### Formation energy, mean nearest-neighbour distance and density of crystals that contain cobalt

This entry collects formation energy, mean nearest-neighbour distance and density of 7 crystals that contain cobalt. We calculated everything with PBEsol, using VASP 6.6.1. The mean atomic mass doesn't depend on the calculations at all. It follows from the formula.

\begin{tabular}{lrrrrr}
\hline
crystal & structure & formation energy (eV/atom) & mean nearest-neighbour distance (Å) & mean atomic mass (u) & density (g/cm³) \\
\hline
CoRh & Fd-3m & 0.08 & 2.59 & 80.9 & 10.96 \\
FeCo2Pt & P2/m & -0.03 & 2.56 & 92.2 & 12.74 \\
NbCo4W & F-43m & -0.10 & 2.46 & 85.4 & 11.92 \\
CoWSi & half-Heusler & -0.14 & 2.38 & 90.3 & 10.79 \\
CoNi2Si2Ge & Pm & -0.46 & 2.33 & 50.9 & 7.24 \\
Hf3Co2RuB3 & Amm2 & -0.74 & 2.32 & 87.4 & 12.21 \\
Zr3CoPd2Ge3 & Amm2 & -0.86 & 2.55 & 84.8 & 8.69 \\
\hline
\end{tabular}

There is a general tendency for a higher mean atomic mass to come with a higher density. CoWSi and NbCo4W don't fit this. The mean atomic mass of CoWSi is higher (90.3 u vs. 85.4 u), but its density of 10.79 g/cm³ is lower than the 11.92 g/cm³ of NbCo4W. Although the atoms of CoWSi are heavier on average than those of NbCo4W, CoWSi is the less dense one. Its volume per atom is 13.9 Å³ compared with 11.9 Å³, and that more than makes up for the extra mass. NbCo4W and Zr3CoPd2Ge3 sit side by side in mean atomic mass, at 85.4 u and 84.8 u, but come apart in density, at 11.92 g/cm³ and 8.69 g/cm³. The density runs from 7.24 g/cm³ for CoNi2Si2Ge up to 12.74 g/cm³ for FeCo2Pt.